Notes on crystals that contain thallium: electronic permittivity, Young's modulus, Poisson's ratio and birefringence

The following 8 crystals that contain thallium were calculated with PBE. The program was VASP. The table shows their electronic permittivity, Young's modulus, Poisson's ratio and birefringence.

```
crystal	structure	electronic relative permittivity	Young's modulus (GPa)	Poisson's ratio	birefringence, extraordinary less ordinary index
TlCl	zinc blende	2.9	2	0.4798	0.0000
CsTlI2	P-3m1	3.7	12	0.3169	-0.0366
CsTlBr2	P-3m1	3.3	14	0.3166	-0.0055
CsTlCl2	P-3m1	3.0	16	0.3209	0.0115
TlCl	rock salt	4.1	18	0.3310	0.0000
KTiTlF6	P3m1	2.6	20	0.3653	-0.0342
TlCl	CsCl type	5.1	21	0.3418	0.0000
K3TlCl4	Pm-3m	2.8	22	0.2836	0.0000
```

No clear connection between the Young's modulus and the Poisson's ratio can be seen here. The Poisson's ratio spans a range from 0.2836 for K3TlCl4 to 0.4798 for TlCl (zinc blende). Going down the group in the series CsTlCl2 0.3209, CsTlBr2 0.3166, CsTlI2 0.3169, the Poisson's ratio changes direction along the way.